Results for crystals that contain copper: formation energy and volume per atom

The table lists the formation energy and volume per atom of 6 crystals that contain copper, calculated with PET-MAD-S 1.6+D3(BJ) in UPET.

| crystal | structure | formation energy (eV/atom) | volume per atom (Å³) |
|---|---|---|---|
| AlCuSe2 | I-42d | -0.735 | 21.25 |
| CuBr | P6_3/mmc | -0.380 | 21.28 |
| CuBr | zinc blende | -0.425 | 22.09 |
| Cu2WSe2S2 | Fmm2 | -0.470 | 22.22 |
| GaCuBr2Cl2 | Cm | -0.926 | 22.56 |
| K5CuS3 | P-62m | -1.083 | 30.72 |

Of all entries, K5CuS3 reaches the largest volume per atom (30.72 Å³), while AlCuSe2 shows the smallest (21.25 Å³). A larger volume per atom tends to go with a lower formation energy in this table. The tendency does not hold between CuBr (zinc blende) and AlCuSe2: the volume per atom is 22.09 Å³ for CuBr (zinc blende) and 21.25 Å³ for AlCuSe2, but the formation energy is -0.425 eV/atom for CuBr (zinc blende) and -0.735 eV/atom for AlCuSe2, so CuBr (zinc blende) has the higher formation energy. A close match in volume per atom (22.22 Å³ for Cu2WSe2S2, 22.56 Å³ for GaCuBr2Cl2) comes with a clear difference in formation energy (-0.470 eV/atom for Cu2WSe2S2, -0.926 eV/atom for GaCuBr2Cl2).